### Crystals that contain bromine compared by effective electron mass and band gap

For 6 crystals that contain bromine, effective electron mass and band gap were computed using PBE+D3 in CP2K 2026.2, and the results are collected below. Before these calculations, all structures had been relaxed using PBE+D3(BJ). No calculation lies behind the mean atomic mass. It is fixed by the composition in the formula.

| crystal | structure | mean atomic mass (u) | electron mass (mₑ) | band gap (eV) |
|---|---|---|---|---|
| Rb5PBr2 | P4/mmm | 77 | 0.25 | 0.5 |
| ZnCdBr4 | C2/m | 83 | 0.26 | 2.8 |
| Mg2Br3Cl | P2/m | 54 | 0.30 | 4.5 |
| Sb4S4I3Br | Pm | 90 | 0.34 | 1.4 |
| GaAgBr4 | C2/m | 83 | 0.35 | 1.0 |
| SbSBr | Pnma | 78 | 0.36 | 1.6 |

Within this set, the mean atomic mass cannot be read off from the band gap.

Usually PBE+D3 gives band gaps below the measured ones.